**Crystals of space group P4/mmm: shear modulus, volume per atom and bulk modulus**

In this exercise we look at 15 crystals of space group P4/mmm. For each one, the shear modulus, volume per atom and bulk modulus were calculated with PET-OMat-S, using UPET 0.3.1.

```
crystal     shear modulus (GPa)  volume per atom (Å³)  bulk modulus (GPa)
Li2AlPTe                   21.9                  19.7                  42
LaPbBi2                    16.6                  31.5                  50
Mg3CdTe3Se                 30.5                  26.0                  52
AgSb                        8.2                  23.1                  64
MnGa2                      68.4                  16.1                  99
Mn6Co2CN                   58.0                  10.9                 111
Sr2HfPbO6                  73.5                  14.9                 133
AuPd2Sn                    29.4                  17.3                 134
Sr2TaFeO6                  91.7                  13.0                 152
TiMnCo4Sn2                 76.2                  13.8                 156
Ba2TiNbO6                  95.4                  13.8                 162
MnNi9Pt2                   86.5                  11.8                 191
Al3Rh2Ru                  110.6                  13.5                 191
TaNbCo6                   114.1                  12.1                 212
CoPdRu2                   110.1                  13.4                 227
```

If we sort by volume per atom, LaPbBi2 comes out on top with 31.5 Å³ and Mn6Co2CN ends up last with 10.9 Å³. Now compare bulk modulus with volume per atom. On the whole, the crystals with a higher bulk modulus are the ones whose volume per atom is smaller. A departure from this is found for Ba2TiNbO6 and Mn6Co2CN. Although the bulk modulus of Ba2TiNbO6 is higher (162 GPa versus 111 GPa), its volume per atom is larger (13.8 Å³ versus 10.9 Å³). Likewise, compare CoPdRu2 with MnNi9Pt2. Although CoPdRu2 has the higher bulk modulus of the two (227 GPa against 191 GPa), its volume per atom is larger (13.4 Å³ against 11.8 Å³). Splitting the table helps here. The 4 crystals that contain cobalt average 12.6 Å³ in volume per atom, while the rest average 18.2 Å³.